Listed below are 18 films that contain niobium together with their density of states near the Fermi level and work function. The values come from PBEsol calculations performed in VASP.

| crystal | crystal structure | film | DOS within 0.2 eV of the Fermi level (states/eV per atom) | work function (eV) |
|---|---|---|---|---|
| Nb5Cd9Ag6(111) | – | 12 Å, Ag at the surface | 0.8 | 4.32 |
| TiNbCu2(100) | P2/m | 14.4 Å | 1.0 | 3.90 |
| NbVSe4(100) | Cmmm | 13.0 Å | 0.7 | 4.87 |
| TiNbAlC(10-10) | P-3m1 | 8.0 Å | 0.7 | 4.00 |
| ZrNbC2(11-20) | R-3m | 9.6 Å | 0.4 | 3.56 |
| Nb2CN(11-20) | P3m1 | 9.8 Å | 0.6 | 3.88 |
| Ta2NbPN2(10-10) | – | 9 Å, P at the surface | 0.4 | 4.95 |
| Nb6C5N(10-10) | P-31m | 13.8 Å | 0.5 | 4.16 |
| NbAl2Ni(100) | I-4m2 | 5.7 Å | 0.7 | 4.29 |
| NbMoB4(11-20) | P6/mmm | 7.7 Å | 0.4 | 4.98 |
| ZrTi2NbN4(11-20) | R3m | 7.7 Å | 0.5 | 3.19 |
| TaNb3N4(11-20) | P-6m2 | 7.4 Å | 0.5 | 4.06 |
| Nb2V2CN3(100) | Imm2 | 5.7 Å | 0.7 | 4.08 |
| Hf3Ta2NbSi4(100) | – | 14 Å, Nb at the surface | 0.7 | 4.33 |
| TiNbAl2Ru4(10-10) | R-3m | 5.0 Å | 0.8 | 4.27 |
| TaNb3Ru4(010) | – | 12 Å, Nb at the surface | 0.9 | 4.48 |
| NbS2(001) | rutile | 6.6 Å | 0.7 | 5.19 |
| Nb2C(100) | Pnma | 10.9 Å | 0.7 | 3.37 |

The largest work function in the table belongs to NbS2(001) (5.19 eV), and the smallest to ZrTi2NbN4(11-20) (3.19 eV). The densities of states near the Fermi level and work functions listed here do not follow each other in any evident way. The 6 crystals that contain carbon have a mean work function of 3.84 eV, compared with 4.40 eV for the others.